### Table of substitution energy, distance to the site's neighbours and change in volume per atom for point defects in crystals that contain oxygen

The table lists 12 point defects in crystals that contain oxygen. For each one it gives the substitution energy, distance to the site's neighbours and change in volume per atom. All values were calculated with MACE-MPA-0 in MACE.

\begin{tabular}{lrrrrr}
\hline
crystal & crystal structure & defect & substitution energy (eV) & mean distance to neighbours (Å) & change in volume (\%) \\
\hline
In2Si2O7 & Fd-3m & Ga-doped, cell of 44 atoms & 3.2 & 1.99 & 2.237 \\
LaSbO4 & Pbcn & Ta-doped, cell of 48 atoms & -5.1 & 2.02 & -0.117 \\
MgTiAl2O6 & P-3m1 & Cu-doped, cell of 40 atoms & 4.8 & 2.06 & -1.756 \\
MgScGaO4 & R3m & In-doped, cell of 28 atoms & 3.3 & 2.09 & 3.066 \\
Zr2HfSnS2O6 & Fmm2 & Cu-doped, cell of 24 atoms & 8.0 & 2.12 & 5.155 \\
ZnSb2O4 & P4\_2/mbc & Cu-doped, cell of 28 atoms & 2.0 & 2.15 & 1.539 \\
MgSiO3 & Pnma & S-doped, cell of 40 atoms & 6.2 & 2.23 & 4.476 \\
KZn2BCl2O3 & R32 & Se-doped, cell of 36 atoms & 2.9 & 2.27 & 0.005 \\
MgZn2O3 & P-3m1 & Sb-doped, +3\% biaxial strain in the (0001) plane, cell of 24 atoms & 6.3 & 2.29 & 3.563 \\
Li3TaO4 & C2/c & P-doped, cell of 32 atoms & 7.3 & 2.39 & 8.764 \\
Rb3CuO2 & P2\_1/c & Cs-doped, cell of 24 atoms & 0.0 & 3.05 & 0.918 \\
CsO2 & I4/mmm & Rb-doped, cell of 24 atoms & 0.1 & 3.08 & -1.702 \\
\hline
\end{tabular}

Compare the substitution energy and change in volume per atom columns. Mostly, where the substitution energy is higher, the change in volume per atom is larger too. Compare Cu-doped MgTiAl2O6 (substitution energy 4.8 eV, change in volume per atom -1.756 %) with Cu-doped ZnSb2O4 (substitution energy 2.0 eV, change in volume per atom 1.539 %). Cu-doped MgTiAl2O6 has the higher substitution energy, yet the smaller change in volume per atom. The substitution energy is highest for Cu-doped Zr2HfSnS2O6 (8.0 eV) and lowest for Ta-doped LaSbO4 (-5.1 eV).